Calculated refractive index at 589 nm and extinction coefficient at 589 nm for crystals that contain zirconium

This table holds refractive index at 589 nm and extinction coefficient at 589 nm of 8 crystals that contain zirconium, each computed with PBEsol (shifted to the HSE06 gap) using VASP.

| crystal | structure | refractive index at 589 nm | extinction coefficient at 589 nm |
|---|---|---|---|
| ZrZnCu2Se4 | I-42m | 3.449 | 0.1 |
| Zr2Zn2Cu3AgSe8 | C2 | 3.442 | 0.1 |
| ZrZnCuAgSe4 | I-4 | 3.312 | 0.0 |
| Zr2Zn2CuAg3Se8 | C2 | 3.293 | 0.1 |
| ZrZnAg2Se4 | I-42m | 3.106 | 0.0 |
| ZrMo2O8 | C2/m | 2.135 | 0.0 |
| ZrWMoO8 | Cm | 2.091 | 0.0 |
| ZrW2O8 | C2/m | 2.025 | 0.0 |

Where the refractive index at 589 nm is higher, the extinction coefficient at 589 nm is higher in most cases. Not every pair follows this. For ZrZnCuAgSe4 the refractive index at 589 nm is 3.312, for Zr2Zn2CuAg3Se8 it is 3.293, yet the extinction coefficient at 589 nm of ZrZnCuAgSe4, at 0.0, is lower than the 0.1 of Zr2Zn2CuAg3Se8.

The 5 crystals that contain selenium have a mean refractive index at 589 nm of 3.320. The others average 2.084. Of all entries, ZrZnCu2Se4 has the highest refractive index at 589 nm at 3.449, while ZrW2O8 has the lowest at 2.025.